Below are outward shift of the neighbours and maximum shift of a host atom for 6 point defects in crystals that contain aluminium. Every value comes from MACE-MPA-0 calculations done in MACE 0.3.16.

\begin{tabular}{lrrrr}
\hline
crystal & crystal structure & defect & mean outward shift of neighbours (Å) & max. shift of a host atom (Å) \\
\hline
Al5Sb2P3 & R3m & Sb vacancy (site 1 of 2), cell of 39 atoms & -0.3 & 0.566 \\
Al8CuPtW2 & P4/mmm & Pt-on-Al antisite, cell of 24 atoms & -0.1 & 0.321 \\
Al3GaO6 & Cm & O vacancy (site 6 of 6), cell of 29 atoms & 0.0 & 0.278 \\
AlGa2InO6 & Cm & In-on-Ga antisite (4-fold site), cell of 30 atoms & 0.2 & 0.198 \\
Al2Pd3 & I4/mmm & Al vacancy, cell of 24 atoms & 0.0 & 0.074 \\
AlCo & CsCl type & Al vacancy, cell of 31 atoms & 0.0 & 0.035 \\
\hline
\end{tabular}

The Sb vacancy in Al5Sb2P3 has the largest maximum shift of a host atom of the set, 0.566 Å, while the smallest maximum shift of a host atom is that of the Al vacancy in AlCo, 0.035 Å. Sorting by outward shift of the neighbours roughly reverses the order by maximum shift of a host atom, with a larger outward shift of the neighbours usually meaning a smaller maximum shift of a host atom. Not every pair follows the tendency. The outward shift of the neighbours of the In-on-Ga antisite in AlGa2InO6 is larger than that of the Al vacancy in AlCo (0.2 Å versus 0.0 Å), while its maximum shift of a host atom of 0.198 Å is larger than the 0.035 Å of the Al vacancy in AlCo.